# Density, band gap and volume per atom of crystals that contain boron

For 12 crystals that contain boron, the following table gives the density, band gap and volume per atom as calculated with SCAN in GPAW 26.7.0.

| crystal | structure | density (g/cm³) | band gap (eV) | volume per atom (Å³) |
|---|---|---|---|---|
| YPt3B | Pm-3m | 14.56 | 0.00 | 15.626 |
| TaB2 | P6/mmm | 12.45 | 0.00 | 9.008 |
| YRh3B | Pm-3m | 9.38 | 0.00 | 14.469 |
| TaGe2B | P3m1 | 8.36 | 0.00 | 16.738 |
| Cu4BN2Cl | P4/mmm | 5.62 | 0.00 | 12.142 |
| GaBAs2 | P-4m2 | 5.33 | 0.66 | 17.939 |
| VB2 | P6/mmm | 5.18 | 0.00 | 7.757 |
| B2AsP | P3m1 | 4.20 | 1.26 | 12.605 |
| LiAgSi2B2 | P-3m1 | 3.96 | 0.00 | 13.445 |
| YB6 | Pm-3m | 3.76 | 0.00 | 9.704 |
| BN | wurtzite | 3.52 | 5.73 | 5.861 |
| AlGa2BP4 | P-42m | 3.47 | 1.35 | 18.029 |

Sorting by density leaves the volume per atom scattered without a clear pattern. The density of a crystal is its mean atomic mass divided by its volume per atom. With the mass in u and the volume in Å³, multiplying by 1.6605 gives the density in g/cm³.